# Sheets that contain vanadium: mean nearest-neighbour distance and net spin moment per atom

The mean nearest-neighbour distance and net spin moment per atom of 13 sheets that contain vanadium are collected here. Each value is the result of a calculation with PBE in the unnamed plane-wave code.

| crystal | mean nearest-neighbour distance (Å) | net moment per atom (μB) |
|---|---|---|
| VWSe2S2 | 2.42 | 0.01 |
| TaVMo2Se8 | 2.53 | 0.05 |
| HfVSiGeTe8 | 2.69 | 0.08 |
| VS2 | 2.36 | 0.32 |
| VBiTe3 | 2.89 | 0.40 |
| V2Br3F3 | 2.20 | 0.50 |
| V2Br3Cl3 | 2.44 | 0.50 |
| V2Br3ClF2 | 2.24 | 0.50 |
| V2Br3Cl2F | 2.28 | 0.50 |
| VClO | 2.09 | 0.67 |
| V3CrCl4O4 | 2.10 | 0.75 |
| VCrCl2O2 | 2.10 | 0.83 |
| VCr3Cl4O4 | 2.10 | 0.92 |

- The net spin moment per atom mostly runs against the mean nearest-neighbour distance. A larger mean nearest-neighbour distance usually comes with a smaller net spin moment per atom.
- Not every crystal fits. VBiTe3 has the larger mean nearest-neighbour distance (2.89 Å, against 2.42 Å for VWSe2S2) but the larger net spin moment per atom (0.40 μB, against 0.01 μB).
- The mean nearest-neighbour distance alone does not settle the net spin moment per atom. VWSe2S2 and V2Br3Cl3 are close in mean nearest-neighbour distance (2.42 Å, 2.44 Å) yet differ clearly in net spin moment per atom (0.01 μB, 0.50 μB).
- VBiTe3 has the largest mean nearest-neighbour distance in the table, 2.89 Å. The smallest mean nearest-neighbour distance belongs to VClO, at 2.09 Å.